For 9 crystals that contain nickel we calculated the formation energy and Poisson's ratio with MACE-MPA-0, using MACE 0.3.16, and the results are collected in the table below. The column of mean atomic masses is derived from the formulas, not from the calculations.

```
crystal       structure  formation energy (eV/atom)  Poisson's ratio  mean atomic mass (u)
Ni2CuIr          I4/mmm                       0.033            0.313                  93.3
Al8CoNi7           Pmmm                      -0.650            0.312                  42.9
V2CoNiSi8          C2/m                      -0.264            0.273                  37.0
LaCo4Ni            Cmmm                      -0.061            0.340                  72.2
FeNi6Pt           Fm-3m                      -0.062            0.308                  75.4
NiPdIr2SiGe3         Pm                      -0.410            0.322                  99.4
MnFe2Co2Ni7        P2/m                      -0.068            0.281                  57.9
FeCoNi2            P4mm                      -0.018            0.308                  58.0
FeNi3Si4             R3                      -0.505            0.304                  43.0
```

There is a general tendency for the Poisson's ratio to be higher where the mean atomic mass is higher. A counterexample is Ni2CuIr, whose mean atomic mass (93.3 u) is higher than that of LaCo4Ni (72.2 u) but whose Poisson's ratio (0.313) is lower than the value for LaCo4Ni (0.340). MnFe2Co2Ni7 and Al8CoNi7 also go against the tendency: MnFe2Co2Ni7 has the higher mean atomic mass (57.9 u against 42.9 u), yet its Poisson's ratio is lower than that of Al8CoNi7 (0.281 against 0.312). Across the table, the Poisson's ratio ranges from 0.273 for V2CoNiSi8 to 0.340 for LaCo4Ni.